**Maximum atomic spin moment and surface energy of films with (110) faces**

Listed below are 12 films with (110) faces with their maximum atomic spin moment and surface energy, as computed with PBE in GPAW 26.7.0.

| crystal | crystal structure | film | max. spin moment of an atom (μB) | surface energy (J/m²) |
|---|---|---|---|---|
| CoNi3B2(110) | Fmm2 | 5.4 Å | 1.0 | 2.42 |
| MnCo2Au(110) | Pmm2 | 8.6 Å | 3.7 | 1.85 |
| MnNi(110) | P4/mmm | 10.2 Å | 3.7 | 1.78 |
| NiPd(110) | P4/mmm | 11.5 Å | 0.9 | 1.71 |
| MnGa(110) | P4/mmm | 7.7 Å | 3.0 | 1.43 |
| MnCoSb(110) | half-Heusler | 10.3 Å | 3.4 | 1.41 |
| Mn2NiAg(110) | P4/mmm | 4.1 Å | 3.8 | 1.36 |
| CoNiSi2(110) | Pmm2 | 4.4 Å | 0.0 | 1.25 |
| MnZnPd2(110) | Pmmm | 9.0 Å | 3.9 | 1.23 |
| MnO(110) | rock salt | 7.9 Å | 4.2 | 1.04 |
| ZnFeNiSn(110) | P4mm | 4.3 Å | 2.5 | 0.70 |
| VCrO4(110) | I4_1md | 9.1 Å | 2.5 | 0.51 |

In this table the surface energy and the maximum atomic spin moment show no clear relation.